This page collects calculated density, mean nearest-neighbour distance and minimum direct gap for 6 crystals that contain magnesium. The calculations used PBEsol+D3 in SIESTA. The column for mean atomic mass comes from the formula alone.

| crystal | density (g/cm³) | mean nearest-neighbour distance (Å) | mean atomic mass (u) | minimum direct gap (eV) |
|---|---|---|---|---|
| NaLiMg2F6 (Amm2) | 3.07 | 2.021 | 19.25 | 6.855 |
| MgO (zinc blende) | 2.77 | 1.988 | 20.15 | 3.419 |
| MgZnO2 (I4_1/amd) | 5.37 | 2.093 | 30.42 | 3.269 |
| MgTe (wurtzite) | 3.83 | 2.774 | 75.95 | 2.567 |
| MgTe (NiAs type) | 4.89 | 2.954 | 75.95 | 2.021 |
| Mg3Zn5O8 (Pm) | 4.66 | 1.965 | 32.99 | 1.682 |

In this table, the minimum direct gap tends to drop as the mean atomic mass rises. MgTe (wurtzite) and Mg3Zn5O8 go against this tendency. MgTe (wurtzite) has the higher mean atomic mass (75.95 u against 32.99 u), but its minimum direct gap is larger (2.567 eV against 1.682 eV). The largest minimum direct gap in the table belongs to NaLiMg2F6, at 6.855 eV. The smallest belongs to Mg3Zn5O8, at 1.682 eV.